## Table of minimum optical phonon frequency, mean nearest-neighbour distance and maximum zone-centre phonon frequency without LO shift for crystals that contain calcium

For each of 8 crystals that contain calcium, the following table gives the minimum optical phonon frequency, mean nearest-neighbour distance and maximum zone-centre phonon frequency without LO shift as calculated with PET-OMat-S in UPET.

| crystal | structure | min. optical phonon at Γ (cm⁻¹) | mean nearest-neighbour distance (Å) | max. phonon at Γ, no LO shift (cm⁻¹) |
|---|---|---|---|---|
| CaTaTe3 | P6_3/mmc | -117 | 2.972 | 165.27 |
| CaV4CuO12 | P-1 | 39 | 1.779 | 972.17 |
| Ca2ScTaO6 | I4/m | -148 | 2.097 | 829.69 |
| CaZrSi2As2 | Imm2 | -58 | 2.616 | 324.80 |
| CaAlAgAs2 | Pmmm | -121 | 2.728 | 235.63 |
| CaGaGeH | P3m1 | 141 | 2.105 | 1158.94 |
| CaGa2 | cubic Laves | 91 | 2.988 | 199.16 |
| SrCaHfRuO6 | F-43m | -168 | 2.156 | 832.44 |

In most cases, a higher maximum zone-centre phonon frequency without LO shift goes together with a smaller mean nearest-neighbour distance. Compared with CaV4CuO12, CaGaGeH has a higher maximum zone-centre phonon frequency without LO shift (1158.94 cm⁻¹ vs. 972.17 cm⁻¹) and still a larger mean nearest-neighbour distance (2.105 Å vs. 1.779 Å), contrary to the trend.

Across the table, the maximum zone-centre phonon frequency without LO shift ranges from 165.27 cm⁻¹ for CaTaTe3 to 1158.94 cm⁻¹ for CaGaGeH. A mean maximum zone-centre phonon frequency without LO shift of 878.10 cm⁻¹ is found for the 3 entries that contain oxygen, while the remaining entries give 416.76 cm⁻¹.

Imaginary phonon frequencies appear in this table with a negative sign. Any such value means that the structure is unstable in this form.